All values in the table were calculated with r2SCAN using GPAW 26.7.0. They cover the maximum gap near the Fermi level and substitution energy of 6 iodine-doped crystals that contain selenium.

\begin{tabular}{lrrrr}
\hline
crystal & crystal structure & defect & max. gap near the Fermi level (eV) & substitution energy (eV) \\
\hline
Li2Se & antifluorite & I-doped, cell of 48 atoms & 3.3 & 2.60 \\
K3BaSe2Cl & P4/mmm & I-doped, cell of 28 atoms & 1.3 & 1.06 \\
Y4Te4SeS & Imm2 & I-doped, cell of 30 atoms & 1.2 & 0.29 \\
ZnCdSeS & P3m1 & I-doped, cell of 36 atoms & 1.1 & 1.52 \\
MgSe2 & Pa-3 & I-doped, cell of 24 atoms & 0.8 & 0.85 \\
MgHgTeSe & R3m & I-doped, cell of 32 atoms & 0.5 & 0.13 \\
\hline
\end{tabular}

I-doped Li2Se has the highest substitution energy in the table (2.60 eV), and I-doped MgHgTeSe has the lowest substitution energy (0.13 eV). Crystals with a larger maximum gap near the Fermi level tend to have a higher substitution energy as well. The trend does not hold for I-doped K3BaSe2Cl compared with I-doped ZnCdSeS. With a maximum gap near the Fermi level of 1.3 eV against 1.1 eV, I-doped K3BaSe2Cl still has the lower substitution energy, 1.06 eV against 1.52 eV. The energies refer to neutral defects and to atoms taken from or given to the pure elements.